This table lists the density of states near the Fermi level and defect formation energy of 12 point defects in crystals that contain aluminium, which I calculated with PBE in Quantum ESPRESSO.

```json
[
  {"crystal": "LaAlRu", "crystal structure": "Imma", "defect": "Al-on-Ru antisite, +2.25% biaxial strain in the (001) plane, cell of 24 atoms", "DOS within 0.4 eV of the Fermi level (states/eV per atom)": 0.7, "defect formation energy (eV)": 0.5},
  {"crystal": "AlMo3", "crystal structure": "Pm-3n", "defect": "Mo vacancy, cell of 31 atoms", "DOS within 0.4 eV of the Fermi level (states/eV per atom)": 0.6, "defect formation energy (eV)": 3.4},
  {"crystal": "CaAl2", "crystal structure": "cubic Laves", "defect": "Ca vacancy, cell of 23 atoms", "DOS within 0.4 eV of the Fermi level (states/eV per atom)": 0.5, "defect formation energy (eV)": 1.1},
  {"crystal": "Nb2AlC", "crystal structure": "P6_3/mmc", "defect": "Nb-on-Al antisite, cell of 32 atoms", "DOS within 0.4 eV of the Fermi level (states/eV per atom)": 0.4, "defect formation energy (eV)": 1.3},
  {"crystal": "Al3CoPtRh", "crystal structure": "P4mm", "defect": "Rh-on-Pt antisite, cell of 24 atoms", "DOS within 0.4 eV of the Fermi level (states/eV per atom)": 0.4, "defect formation energy (eV)": -0.3},
  {"crystal": "VAl3", "crystal structure": "I4/mmm", "defect": "Al-on-V antisite, cell of 36 atoms", "DOS within 0.4 eV of the Fermi level (states/eV per atom)": 0.4, "defect formation energy (eV)": 2.7},
  {"crystal": "TiAl6W", "crystal structure": "C2/m", "defect": "N interstitial, cell of 25 atoms", "DOS within 0.4 eV of the Fermi level (states/eV per atom)": 0.4, "defect formation energy (eV)": 0.3},
  {"crystal": "Al4CuRu", "crystal structure": "P4/mmm", "defect": "Ru-on-Cu antisite, cell of 24 atoms", "DOS within 0.4 eV of the Fermi level (states/eV per atom)": 0.3, "defect formation energy (eV)": -1.5},
  {"crystal": "YAlSi", "crystal structure": "Cmcm", "defect": "Si vacancy, cell of 35 atoms", "DOS within 0.4 eV of the Fermi level (states/eV per atom)": 0.3, "defect formation energy (eV)": 1.4},
  {"crystal": "Al2CoRh", "crystal structure": "P4/mmm", "defect": "Al vacancy, cell of 31 atoms", "DOS within 0.4 eV of the Fermi level (states/eV per atom)": 0.3, "defect formation energy (eV)": 2.8},
  {"crystal": "Al2NiCu", "crystal structure": "P4/mmm", "defect": "Al vacancy, cell of 31 atoms", "DOS within 0.4 eV of the Fermi level (states/eV per atom)": 0.3, "defect formation energy (eV)": 1.6},
  {"crystal": "Al3CuPt", "crystal structure": "P3m1", "defect": "Al-on-Cu antisite, cell of 30 atoms", "DOS within 0.4 eV of the Fermi level (states/eV per atom)": 0.3, "defect formation energy (eV)": 1.3}
]
```

The defect formation energy ranges from −1.5 eV for the Ru-on-Cu antisite in Al4CuRu up to 3.4 eV for the Mo vacancy in AlMo3. The defect formation energy and the density of states near the Fermi level appear unrelated in this set of crystals. The defects are neutral, and their energies are for atoms exchanged with the pure elements.